**Work function and density of states near the Fermi level for a set of films with (100) faces**

This table collects calculated work function and density of states near the Fermi level for 10 films with (100) faces. The calculations were carried out in SIESTA with LDA. Before these calculations, the structures were relaxed using a different method, PBE.

| crystal | crystal structure | film | work function (eV) | DOS within 0.2 eV of the Fermi level (states/eV per atom) |
|---|---|---|---|---|
| Fe2CoNi(100) | Imm2 | 7.4 Å | 4.2 | 0.98 |
| TiNiSi(100) | Pnma | 6.2 Å | 4.6 | 0.85 |
| ZrHfN(100) | Pmn2_1 | 8.2 Å | 2.9 | 0.78 |
| ScZr3Si4(100) | Imm2 | 7.6 Å | 3.8 | 0.69 |
| Ba2Sb(100) | I4/mmm | 7.9 Å | 1.5 | 0.63 |
| Si2Ge3Pb(100) | I-4m2 | 4.1 Å | 4.4 | 0.57 |
| Ga3Co(100) | P4_2/mnm | 12.5 Å | 4.5 | 0.55 |
| MoP2(100) | C2/m | 7.4 Å | 4.8 | 0.46 |
| NiIrSi2(100) | Pmn2_1 | 5.2 Å | 4.8 | 0.44 |
| NiRuSi4(100) | C2/m | 12.5 Å | 5.1 | 0.38 |

- The work function ranges from 1.5 eV for Ba2Sb(100) up to 5.1 eV for NiRuSi4(100).
- On the whole, crystals with a higher density of states near the Fermi level have a smaller work function, although the pattern is not perfect.
- Fe2CoNi(100) and Ba2Sb(100) are a case where the tendency fails, since Fe2CoNi(100) has the higher density of states near the Fermi level (0.98 states/eV per atom compared with 0.63 states/eV per atom) but a work function that is larger (4.2 eV compared with 1.5 eV).
- A further exception is found with TiNiSi(100) and ScZr3Si4(100). Here TiNiSi(100) has the higher density of states near the Fermi level (0.85 states/eV per atom against 0.69 states/eV per atom), yet its work function is larger than that of ScZr3Si4(100) (4.6 eV against 3.8 eV).